# Table of volume per atom and lattice parameter c for crystals of space group P-6c2 that contain fluorine

For 10 crystals of space group P-6c2 that contain fluorine, the volume per atom and lattice parameter c were calculated at the PBE+U level using VASP 6.6.1. The results are collected in the following table.

| crystal | volume per atom (Å³) | c (Å) |
|---|---|---|
| Be3TlNiF9 | 13.7 | 9.74 |
| RbBe3NiF9 | 13.7 | 9.74 |
| CsBe3NiF9 | 14.3 | 9.81 |
| RbMnBe3F9 | 14.6 | 9.99 |
| RbMg3NiF9 | 18.2 | 11.04 |
| CsZn3FeF9 | 19.8 | 11.17 |
| KZn3NiF9 | 17.8 | 11.34 |
| RbMg3MnF9 | 19.0 | 11.40 |
| KZn3FeF9 | 18.3 | 11.43 |
| RbCoHg3F9 | 19.9 | 13.11 |

Averaged over the 4 crystals that contain beryllium, the volume per atom is 14.1 Å³, compared with 18.8 Å³ for the remaining crystals. Crystals with a larger volume per atom tend to have a larger lattice parameter c as well. Compare CsZn3FeF9 and KZn3FeF9: the volume per atom is 19.8 Å³ for CsZn3FeF9 and 18.3 Å³ for KZn3FeF9, so CsZn3FeF9 has the larger volume per atom. Its lattice parameter c, however, is smaller: 11.17 Å against 11.43 Å.